Calculations with PET-OMat-S, performed in UPET 0.3.1, provide the mean nearest-neighbour distance and surface energy of the 10 films with (111) faces that contain iron shown below.

| crystal | crystal structure | film | mean nearest-neighbour distance (Å) | surface energy (J/m²) |
|---|---|---|---|---|
| FePd3(111) | Cu3Au type | 6.7 Å | 2.684 | 1.456 |
| Fe3Ni(111) | Cu3Au type | 8.0 Å | 2.447 | 2.242 |
| FePt3(111) | Cu3Au type | 8.9 Å | 2.687 | 1.591 |
| Fe3Pd(111) | Cu3Au type | 4.3 Å | 2.506 | 1.867 |
| Fe3Pt(111) | Cu3Au type | 4.2 Å | 2.543 | 1.928 |
| GaFe3(111) | Cu3Au type | 8.3 Å | 2.526 | 1.817 |
| Fe3Ge(111) | Cu3Au type | 6.2 Å | 2.527 | 1.614 |
| FeCo3(111) | Cu3Au type | 6.0 Å | 2.482 | 2.172 |
| Fe(111) | fcc | 15.7 Å | 2.444 | 2.488 |
| FeNi3(111) | Cu3Au type | 6.0 Å | 2.472 | 2.110 |

- Crystals with a higher surface energy generally have a smaller mean nearest-neighbour distance.
- Against this tendency, the mean nearest-neighbour distance of Fe3Pt(111) is larger than that of GaFe3(111), 2.543 Å as opposed to 2.526 Å, even though Fe3Pt(111) has the higher surface energy of the two (1.928 J/m² as opposed to 1.817 J/m²).
- The largest mean nearest-neighbour distance belongs to FePt3(111) (2.687 Å), the smallest to Fe(111) (2.444 Å).